This table reports the defect formation energy, outward shift of the neighbours and maximum shift of a host atom of 16 point defects in crystals that contain nitrogen, calculated with PBE using VASP 6.6.1.

```
crystal     crystal structure                                                                      defect  defect formation energy (eV)  mean outward shift of neighbours (Å)  max. shift of a host atom (Å)
YSc5N6                   C2/m                                  Sc vacancy (site 1 of 3), cell of 23 atoms                           9.0                                  0.17                            0.2
AlGaPN                   Pmm2  P-on-N antisite, −0.5% biaxial strain in the (001) plane, cell of 32 atoms                           0.2                                  0.32                            0.4
Zr3Hf3CN5                  Cm                                  Hf vacancy (site 1 of 3), cell of 35 atoms                           4.7                                  0.12                            0.1
AlGa2In3N6                 Cm                                  Ga vacancy (site 1 of 2), cell of 35 atoms                           6.9                                  0.29                            0.3
Hf5N5O2                  C2/m                          Hf vacancy (next to 5 N and 1 O), cell of 35 atoms                           5.8                                  0.16                            0.3
Al2GaInN4                  Pm                                         Al-on-In antisite, cell of 32 atoms                          -3.5                                 -0.20                            0.2
NbMoN2                   P3m1                                   N vacancy (site 1 of 4), cell of 31 atoms                           1.6                                  0.00                            0.1
Hf2TiCN2                 P3m1                           Hf-on-Ti antisite (next to 6 N), cell of 36 atoms                          -0.2                                  0.03                            0.0
ScGaN2                   R-3m        Ga vacancy, +1% biaxial strain in the (0001) plane, cell of 27 atoms                           5.0                                  0.16                            0.2
V3CN2                   P-3m1                                   V vacancy (next to 6 N), cell of 23 atoms                           1.6                                  0.03                            0.1
Zr3CN                     R3c                                                Zr vacancy, cell of 29 atoms                           4.2                                  0.16                            0.3
Sc3AlInN5                  Cm                                  Sc vacancy (site 3 of 3), cell of 29 atoms                           8.7                                  0.15                            0.2
ScAl2InN4                P2/m                           In-on-Al antisite (site 1 of 2), cell of 32 atoms                           3.8                                  0.13                            0.1
Ti3CN2                  P-3m1                                  Ti vacancy (next to 6 N), cell of 23 atoms                           4.0                                  0.08                            0.1
YSc4N5                   C2/m                                  Sc vacancy (site 2 of 2), cell of 29 atoms                           9.0                                  0.18                            0.2
Zr3AlN                   Cmcm                          Al-on-Zr antisite (15-fold site), cell of 30 atoms                           1.9                                  0.06                            0.1
```

Averaged over the 5 entries that contain scandium, the defect formation energy is 7.1 eV, whereas the remaining crystals average 2.5 eV. In most cases, a larger outward shift of the neighbours goes together with a higher defect formation energy. This does not hold for the P-on-N antisite in AlGaPN compared with the Hf vacancy in Zr3Hf3CN5. With a larger outward shift of the neighbours, 0.32 Å versus 0.12 Å, the P-on-N antisite in AlGaPN nonetheless has a lower defect formation energy, 0.2 eV versus 4.7 eV. Only neutral defects are considered here, and the atoms involved are exchanged with the pure elements.